The table lists maximum zone-centre phonon frequency without LO shift, volume per atom, formation energy and Fermi velocity for 7 crystals of space group P3m1. All values were calculated at the PBE level with VASP.

```
crystal	max. phonon at Γ, no LO shift (cm⁻¹)	volume per atom (Å³)	formation energy (eV/atom)	mean Fermi velocity (×10⁵ m/s)
ZrMoCN	606.69	11.68	-0.44	3.1
ZnGeAsN	471.48	17.32	0.32	4.2
ZnInNiP	318.36	17.57	-0.12	7.0
InCuAuSn	191.65	21.23	-0.13	10.2
MgCuSeS	357.97	22.19	-0.70	3.3
PdPtBiSb	174.19	22.39	-0.35	7.0
CuAuSnBi	178.61	22.98	-0.05	7.8
```

The maximum zone-centre phonon frequency without LO shift ranges from 174.19 cm⁻¹ for PdPtBiSb to 606.69 cm⁻¹ for ZrMoCN. A larger volume per atom mostly goes with a lower maximum zone-centre phonon frequency without LO shift here. The tendency does not hold for MgCuSeS compared with ZnInNiP. MgCuSeS has the larger volume per atom, 22.19 Å³ against 17.57 Å³. Its maximum zone-centre phonon frequency without LO shift of 357.97 cm⁻¹ is still higher than the 318.36 cm⁻¹ of ZnInNiP. MgCuSeS has a volume per atom of 22.19 Å³ and PdPtBiSb one of 22.39 Å³. Their maximum zone-centre phonon frequency without LO shift values, 357.97 cm⁻¹ and 174.19 cm⁻¹, lie well apart. The 3 crystals that contain copper have a mean maximum zone-centre phonon frequency without LO shift of 242.74 cm⁻¹. The others average 392.68 cm⁻¹.